The table below lists the density and mean nearest-neighbour distance of 11 elemental crystals, which I calculated with revPBE+D3(BJ) in Quantum ESPRESSO 7.5.

| crystal | structure | density (g/cm³) | mean nearest-neighbour distance (Å) |
|---|---|---|---|
| Se | Pbam | 6.10 | 2.603 |
| Se | P3_121 | 5.64 | 2.450 |
| Ge | I4_1/amd | 6.64 | 2.640 |
| Te | P3_121 | 6.90 | 2.936 |
| Se | P3_221 | 5.64 | 2.450 |
| S | Pm-3m | 3.32 | 2.521 |
| Se | Pm-3m | 6.16 | 2.771 |
| Sn | I4_1/amd | 7.37 | 3.014 |
| Te | Pm-3m | 6.96 | 3.123 |
| Te | P3_221 | 6.90 | 2.936 |
| Al | hcp | 2.90 | 2.790 |

Crystals with a larger mean nearest-neighbour distance tend to have a higher density as well, though not in every case. An example against the trend: Al has a larger mean nearest-neighbour distance than Se (Pbam), 2.790 Å compared with 2.603 Å, and still a lower density, 2.90 g/cm³ compared with 6.10 g/cm³. I split the table into the 3 crystals that contain tellurium and the remainder. The mean density is 6.92 g/cm³ in the first group and 5.47 g/cm³ in the second.